The table lists the density, Debye temperature and volume per atom of 9 crystals that contain palladium, which we calculate with PET-OMat-S in UPET. The calculations do not tell whether each of these crystals can actually be made. Some of them exist only on paper.

| crystal | density (g/cm³) | elastic Debye temperature (K) | volume per atom (Å³) |
|---|---|---|---|
| CoNi2Pd (P4/mmm) | 9.78 | 423.63 | 12.00 |
| Ni2Pd (P-3m1) | 9.92 | 399.81 | 12.49 |
| Fe6CoNi2Pd2Pt (Cm) | 10.10 | 384.33 | 12.59 |
| Fe2Ni2Pd3Pt (Amm2) | 11.37 | 353.64 | 13.57 |
| ZrPdGe (half-Heusler) | 7.64 | 317.68 | 19.59 |
| CoPdGe (P4/nmm) | 9.51 | 309.69 | 13.86 |
| NiPd2Pt2 (Cm) | 15.05 | 264.47 | 14.60 |
| NiPd3Si8 (Pm-3m) | 5.35 | 195.90 | 15.58 |
| CuAg3Pd2Sn2 (Pm) | 9.96 | 183.79 | 17.45 |

The table places CoNi2Pd at the top in Debye temperature, with 423.63 K, and CuAg3Pd2Sn2 at the bottom, with 183.79 K. Where the Debye temperature is higher, the volume per atom is usually smaller. An exception is ZrPdGe, whose Debye temperature of 317.68 K is higher than that of NiPd2Pt2 (264.47 K), while its volume per atom, 19.59 Å³, is larger than that of NiPd2Pt2, 14.60 Å³. For the 3 crystals that contain cobalt, the mean Debye temperature is 372.55 K, while the remaining crystals average 285.88 K.